I calculated the Poisson's ratio and shear modulus of 15 crystals that contain niobium with LDA, using SIESTA, and collected the results in the table below.

```
crystal,structure,Poisson's ratio,shear modulus (GPa)
Nb3Ag,Fm-3m,0.40,39
NbPbO3,cubic perovskite,0.40,44
NbAg3,Fm-3m,0.38,47
SrNb2PbO6,Fm-3m,0.35,68
KNbO3,R3m,0.33,69
CaNbO3,cubic perovskite,0.35,70
Li2TaNbO6,R3,0.24,85
ScNbO4,Cmmm,0.31,94
Nb3RuO8,Immm,0.34,94
ScNbSiGeO8,I-4m2,0.32,96
NbZn3,Cu3Au type,0.25,97
LiNbO3,P4/mbm,0.24,104
NbS,I4_1md,0.28,108
CsNbO3,cubic perovskite,0.23,128
NbN,WC type,0.23,235
```

I see a tendency for crystals with a higher Poisson's ratio to have a lower shear modulus, with some exceptions. Against this tendency, the shear modulus of ScNbSiGeO8 (96 GPa) is higher than that of Li2TaNbO6 (85 GPa), although ScNbSiGeO8 has a higher Poisson's ratio (0.32 against 0.24).